## Computed mean nearest-neighbour distance, band gap and density of crystals of space group Cm that contain arsenic

Below are the mean nearest-neighbour distance, band gap and density of 9 crystals of space group Cm that contain arsenic. Every value was computed with LDA using GPAW.

| crystal | mean nearest-neighbour distance (Å) | band gap (eV) | density (g/cm³) |
|---|---|---|---|
| AlGa2InSb3As | 2.557 | 0.00 | 5.410 |
| GaIn4As5 | 2.555 | 0.00 | 5.705 |
| Al2InSb2As | 2.543 | 0.63 | 4.876 |
| TaNbAsP | 2.524 | 0.00 | 9.863 |
| TaReWAsP2 | 2.450 | 0.00 | 12.920 |
| GaAl3As4 | 2.437 | 1.03 | 4.180 |
| Al3Ga2SbAs2P2 | 2.403 | 0.82 | 4.102 |
| Al3Ga2As2P3 | 2.369 | 1.21 | 3.669 |
| Ga4AsP3 | 2.360 | 1.32 | 4.500 |

The band gap and the density run roughly against each other in this table, in that a larger band gap usually comes with a lower density. This does not hold for Ga4AsP3 and Al3Ga2SbAs2P2. The band gap of Ga4AsP3 is larger (1.32 eV against 0.82 eV), but its density of 4.500 g/cm³ is higher than the 4.102 g/cm³ of Al3Ga2SbAs2P2. Of all the entries, TaReWAsP2 comes out with the highest density (12.920 g/cm³) and Al3Ga2As2P3 with the lowest density (3.669 g/cm³).

LDA tends to give band gaps that are smaller than those measured.